Calculations with PBEsol in SIESTA were made for 16 crystals of two elements, and the Fermi velocity and density of states near the Fermi level obtained from them are listed below. Before these calculations, the structures had been relaxed with a different method, r2SCAN.

| crystal | mean Fermi velocity (×10⁵ m/s) | DOS within 0.2 eV of the Fermi level (states/eV per atom) |
|---|---|---|
| V3Ag (Cu3Au type) | 2.335 | 1.671 |
| V3Zn (Cu3Au type) | 2.346 | 1.621 |
| V3Cu (Cu3Au type) | 2.358 | 1.598 |
| V3Au (Cu3Au type) | 2.547 | 1.666 |
| TaAu (P4/nmm) | 2.883 | 1.028 |
| FeNi3 (Cu3Au type) | 3.059 | 0.727 |
| Fe3Pt (Cu3Au type) | 3.087 | 1.109 |
| HfAg3 (Cu3Au type) | 3.298 | 1.179 |
| PtRu (WC type) | 3.567 | 1.383 |
| VAg3 (Cu3Au type) | 3.594 | 0.706 |
| NbN (zinc blende) | 3.707 | 0.718 |
| InPt3 (Cu3Au type) | 3.874 | 0.782 |
| MoP (WC type) | 6.077 | 0.402 |
| TaMo2 (Fmmm) | 7.618 | 0.519 |
| Al2Cu (antifluorite) | 11.449 | 0.280 |
| Au3Si (Fm-3m) | 11.798 | 0.179 |

Where the Fermi velocity was higher, the density of states near the Fermi level was mostly lower. An exception was found in PtRu and TaAu. Although the Fermi velocity was higher for PtRu (3.567 ×10⁵ m/s) than for TaAu (2.883 ×10⁵ m/s), the density of states near the Fermi level of PtRu was higher: 1.383 states/eV per atom against 1.028 states/eV per atom. For PtRu and VAg3, the Fermi velocity was almost the same (3.567 ×10⁵ m/s and 3.594 ×10⁵ m/s), while the density of states near the Fermi level was not (1.383 states/eV per atom and 0.706 states/eV per atom).